**Density, Young's modulus and elastic constant C13 in a set of crystals of three elements**

For 14 crystals of three elements we calculated the density, Young's modulus and elastic constant C13 with PET-OMat-S, using UPET 0.3.1, and the results are collected in the following table.

| crystal | structure | density (g/cm³) | Young's modulus (GPa) | C13 (GPa) |
|---|---|---|---|---|
| Mg2TeSe | P-6m2 | 4.439 | 61.0 | 28 |
| Ga2Cu2Pt | R3m | 10.629 | 70.0 | 91 |
| Al3SbAs2 | I-4m2 | 3.802 | 86.5 | 44 |
| Ti6GaPb | P-6m2 | 6.657 | 95.1 | 73 |
| Ti2AlAg | I4/mmm | 5.718 | 99.4 | 96 |
| TiTaCu | P4/nmm | 10.286 | 124.4 | 109 |
| Al3B2P5 | R3m | 2.493 | 148.9 | 57 |
| Ru4Ge3Pb | R3 | 10.849 | 149.6 | 110 |
| FeCo4Ni3 | P3m1 | 8.992 | 214.4 | 73 |
| VWSi | I4mm | 10.341 | 222.8 | 165 |
| TaVO4 | P-42_1m | 7.106 | 230.2 | 144 |
| TaNbN | P3m1 | 11.605 | 230.2 | 183 |
| CoNiPt | P3m1 | 13.563 | 252.5 | 116 |
| CrMoN2 | P-3m1 | 7.895 | 448.8 | 223 |

Of the crystals in the table, CoNiPt has the highest density, at 13.563 g/cm³, and Al3B2P5 has the lowest density, at 2.493 g/cm³. The density and the elastic constant C13 mostly rise together here. The tendency does not hold everywhere. Compare Ga2Cu2Pt and TaVO4: the density is 10.629 g/cm³ for Ga2Cu2Pt and 7.106 g/cm³ for TaVO4, while the elastic constant C13 is 91 GPa for Ga2Cu2Pt and 144 GPa for TaVO4, so the elastic constant C13 of Ga2Cu2Pt is lower. Likewise, Ru4Ge3Pb has a higher density than CrMoN2 (10.849 g/cm³ and 7.895 g/cm³, respectively), while its elastic constant C13 is lower (110 GPa against 223 GPa). Among the crystals that contain aluminium, 3 in all, the mean density is 4.004 g/cm³, while the remaining crystals average 9.306 g/cm³.